The following 7 crystals that contain niobium were calculated with optB88-vdW in CP2K, and the table gives their volume per atom, Fermi velocity, maximum zone-centre phonon frequency without LO shift and minimum optical phonon frequency.

| crystal | structure | volume per atom (Å³) | mean Fermi velocity (×10⁵ m/s) | max. phonon at Γ, no LO shift (cm⁻¹) | min. optical phonon at Γ (cm⁻¹) |
|---|---|---|---|---|---|
| NbAu2 | I4/mmm | 17.885 | 3.3 | 184.96 | 125 |
| NbTe2 | R3m | 28.596 | 2.4 | 225.07 | 93 |
| NbW | Cmmm | 17.016 | 7.7 | 226.20 | 162 |
| NbAs | WC type | 18.077 | 2.9 | 251.29 | 240 |
| NbSi | Cmmm | 16.168 | 7.0 | 382.71 | -90 |
| NbC | WC type | 11.801 | 3.6 | 474.81 | 472 |
| NbB2 | P6/mmm | 9.402 | 8.0 | 749.75 | 400 |

In general, the Fermi velocity is lower where the volume per atom is larger. The relation is a tendency, not a rule. A counterexample is NbW against NbC: its volume per atom is larger (17.016 Å³ against 11.801 Å³), but its Fermi velocity of 7.7 ×10⁵ m/s is higher than the 3.6 ×10⁵ m/s of NbC. The largest volume per atom in the table belongs to NbTe2 (28.596 Å³), the smallest to NbB2 (9.402 Å³). Phonon frequencies are tabulated with imaginary values given a negative sign. Where a negative frequency appears, the structure is not stable in the form considered.